The table lists band gap, mean nearest-neighbour distance and work function for 7 films that contain gallium, calculated with PBEsol in Quantum ESPRESSO 7.5.

\begin{tabular}{lrrrrr}
\hline
crystal & crystal structure & film & band gap (eV) & mean nearest-neighbour distance (Å) & work function (eV) \\
\hline
GaInN2(10-10) & R-3m & 3.6 Å & 0.0 & 2.035 & 5.353 \\
ScGaInN3(001) & – & 10 Å, Ga at the surface & 0.0 & 2.101 & 5.123 \\
Ga5P3N2(110) & – & 10 Å, N at the surface & 0.0 & 2.129 & 4.938 \\
Sc5GaN6(010) & C2/m & 4.7 Å & 0.0 & 2.148 & 3.466 \\
Ga5Sb2P3(110) & – & 10 Å, Sb at the surface & 0.0 & 2.371 & 4.066 \\
Li2GaRh(110) & F-43m & 4.2 Å & 0.0 & 2.492 & 3.418 \\
TiGaSb(100) & Fdd2 & 6.6 Å & 0.0 & 2.665 & 4.157 \\
\hline
\end{tabular}

TiGaSb(100) has the largest mean nearest-neighbour distance in the table, 2.665 Å, and GaInN2(10-10) the smallest, 2.035 Å. As a rule, the entries with larger work functions show smaller mean nearest-neighbour distances. TiGaSb(100) and Sc5GaN6(010) go against this: TiGaSb(100) has the larger work function (4.157 eV against 3.466 eV), yet its mean nearest-neighbour distance is larger, 2.665 Å against 2.148 Å.